**Point defects in crystals that contain germanium: maximum atomic spin moment and maximum gap near the Fermi level**

The table below lists 12 point defects in crystals that contain germanium with their maximum atomic spin moment and maximum gap near the Fermi level. All values were calculated with HSE06@PBE in GPAW. Structure relaxation was done beforehand, using PBE.

```json
[
  {"crystal": "Mg2SiGeN4", "crystal structure": "Pc", "defect": "Si vacancy, cell of 31 atoms", "max. spin moment of an atom (μB)": 0.270, "max. gap near the Fermi level (eV)": 1.8},
  {"crystal": "GeSnO4", "crystal structure": "Cmmm", "defect": "F interstitial, cell of 25 atoms", "max. spin moment of an atom (μB)": 0.430, "max. gap near the Fermi level (eV)": 2.7},
  {"crystal": "SiGeN2O", "crystal structure": "Cm", "defect": "16.7% Bi", "max. spin moment of an atom (μB)": 0.193, "max. gap near the Fermi level (eV)": 2.4},
  {"crystal": "Ge3Sn3N8", "crystal structure": "P-6", "defect": "H interstitial, cell of 29 atoms", "max. spin moment of an atom (μB)": 0.244, "max. gap near the Fermi level (eV)": 1.6},
  {"crystal": "Ge3N4", "crystal structure": "I-43d", "defect": "6.25% C", "max. spin moment of an atom (μB)": 0.236, "max. gap near the Fermi level (eV)": 2.2},
  {"crystal": "Si3Ge3N8", "crystal structure": "Cc", "defect": "Sb-doped, cell of 28 atoms", "max. spin moment of an atom (μB)": 0.164, "max. gap near the Fermi level (eV)": 1.7},
  {"crystal": "Hf2SiGeO8", "crystal structure": "I-4", "defect": "Nb-doped, cell of 24 atoms", "max. spin moment of an atom (μB)": 0.747, "max. gap near the Fermi level (eV)": 3.0},
  {"crystal": "ZrHfGe2O8", "crystal structure": "I-4", "defect": "Nb-doped, cell of 24 atoms", "max. spin moment of an atom (μB)": 0.650, "max. gap near the Fermi level (eV)": 3.9},
  {"crystal": "Y2SiGeO7", "crystal structure": "Cm", "defect": "Cl-doped, cell of 33 atoms", "max. spin moment of an atom (μB)": 0.174, "max. gap near the Fermi level (eV)": 3.4},
  {"crystal": "Si2GeN4", "crystal structure": "Pm", "defect": "Si vacancy (site 4 of 4), cell of 27 atoms", "max. spin moment of an atom (μB)": 0.172, "max. gap near the Fermi level (eV)": 2.2},
  {"crystal": "Ge2SiN4", "crystal structure": "I-42d", "defect": "Si vacancy, cell of 27 atoms", "max. spin moment of an atom (μB)": 0.261, "max. gap near the Fermi level (eV)": 1.4},
  {"crystal": "GeO2", "crystal structure": "P3_121", "defect": "Ge vacancy, cell of 26 atoms", "max. spin moment of an atom (μB)": 0.611, "max. gap near the Fermi level (eV)": 1.2}
]
```

Knowing the maximum gap near the Fermi level of one of these crystals tells you little about its maximum atomic spin moment. Averaged over the 7 crystals that contain nitrogen, the maximum atomic spin moment is 0.220 μB, compared with 0.522 μB for the rest. Nb-doped Hf2SiGeO8 comes out on top in maximum atomic spin moment, at 0.747 μB, while Sb-doped Si3Ge3N8 sits at the bottom with 0.164 μB.